Here are the maximum shift of a host atom, defect formation energy and outward shift of the neighbours of 8 point defects in crystals that contain phosphorus, as obtained from MACE-MPA-0 calculations with MACE.

```
crystal	crystal structure	defect	max. shift of a host atom (Å)	defect formation energy (eV)	mean outward shift of neighbours (Å)
SiP	–	P vacancy (site 1 of 3), sheet, cell of 35 atoms	0.4	1.59	-0.29
AlInP2	R3m	Al vacancy (site 3 of 4), cell of 47 atoms	0.4	3.86	-0.13
AlGa2InP4	Amm2	P-on-In antisite, cell of 32 atoms	0.3	1.56	-0.25
AlBPN	P3m1	B-on-P antisite, −1% biaxial strain in the (0001) plane, cell of 36 atoms	0.2	1.60	-0.14
BP	I-4m2	B vacancy, +1.5% biaxial strain in the (001) plane, cell of 31 atoms	0.1	2.36	-0.10
Al4InAs2P3	R3m	Al-on-As antisite (site 1 of 2), cell of 30 atoms	0.1	2.64	0.08
Ga2AsP	P3m1	Ga-on-P antisite, cell of 36 atoms	0.1	1.52	0.06
NiP3	Im-3	Ni vacancy, cell of 31 atoms	0.1	2.64	0.00
```

There is a tendency for the outward shift of the neighbours to be smaller where the maximum shift of a host atom is larger. Compare the Al vacancy in AlInP2 with the P-on-In antisite in AlGa2InP4: at 0.4 Å against 0.3 Å, the maximum shift of a host atom of the Al vacancy in AlInP2 is larger, while its outward shift of the neighbours of −0.13 Å is larger than the −0.25 Å of the P-on-In antisite in AlGa2InP4. The extremes of the outward shift of the neighbours are the Al-on-As antisite in Al4InAs2P3 at 0.08 Å and the P vacancy in SiP at −0.29 Å.

The defect energies are for neutral defects, with atoms exchanged against the pure elements.